### Crystals that contain sulfur: calculated volume per atom and density

We calculate the volume per atom and density of 13 crystals that contain sulfur with PET-MAD-S 1.6+D3(BJ), using UPET, and collect the results in the table below. The column with the mean atomic mass follows from the formula and does not depend on the calculations.

| crystal | structure | volume per atom (Å³) | density (g/cm³) | mean atomic mass (u) |
|---|---|---|---|---|
| W4Se5S3 | Cm | 19.773 | 8.6 | 102 |
| WSeS | Pm | 19.347 | 8.4 | 98 |
| PtS2 | CdI2 type | 18.523 | 7.7 | 86 |
| WMoSe2S2 | Cm | 19.315 | 7.2 | 84 |
| W2MoS6 | P3m1 | 17.841 | 6.8 | 73 |
| HfS2 | Pa-3 | 20.336 | 6.6 | 81 |
| Bi2Sb2Se5S | C2/m | 27.402 | 6.6 | 109 |
| WMo3SeS7 | P3m1 | 18.132 | 5.9 | 65 |
| Sn3Se5S | R3 | 25.560 | 5.7 | 87 |
| Sb4Se3SI4 | Pm | 31.473 | 5.6 | 105 |
| Cd4TeSeS2 | Pm | 27.991 | 5.3 | 90 |
| SbSBr | Pnma | 26.896 | 4.8 | 78 |
| Be8SeS7 | F-43m | 14.519 | 2.7 | 23 |

Sb4Se3SI4 has the largest volume per atom in the table, 31.473 Å³, and Be8SeS7 has the smallest, 14.519 Å³. In general, a larger volume per atom goes with a higher mean atomic mass in this table. The tendency breaks for SbSBr and WSeS. With 26.896 Å³ against 19.347 Å³, the volume per atom of SbSBr is larger, yet its mean atomic mass (78 u) is lower than that of WSeS (98 u). The 3 crystals that contain antimony have a mean volume per atom of 28.590 Å³. The others average 20.134 Å³. Calculations like these leave open whether every crystal in the list can be made, and some of them exist only on paper.